Computed minimum direct gap and effective hole mass for a set of crystals that contain barium

The data set covers 8 crystals that contain barium. For each of them the minimum direct gap and effective hole mass were calculated in Quantum ESPRESSO with rev-vdW-DF2, and the results are listed in the table.

| crystal | minimum direct gap (eV) | hole mass (mₑ) |
|---|---|---|
| Ba2Bi2Se5 (P-3m1) | 0.469 | 0.517 |
| BaSnO2 (Pma2) | 1.764 | 0.586 |
| BaGeBr4 (P4/nmm) | 2.428 | 0.922 |
| BaSnO2 (P4/nmm) | 2.315 | 1.769 |
| Ba3SnI8 (P3m1) | 1.863 | 2.078 |
| BaGeF4 (P4/nmm) | 3.997 | 2.136 |
| BaSn2PbF8 (C2/m) | 3.994 | 2.656 |
| BaPbF4 (P4/nmm) | 4.154 | 4.965 |

Across the table, crystals with a larger effective hole mass tend to have a larger minimum direct gap as well, although the trend is not strict. One departure from this trend is Ba3SnI8: its effective hole mass of 2.078 mₑ is larger than that of BaGeBr4 (0.922 mₑ), yet its minimum direct gap, 1.863 eV, is smaller than the 2.428 eV of BaGeBr4.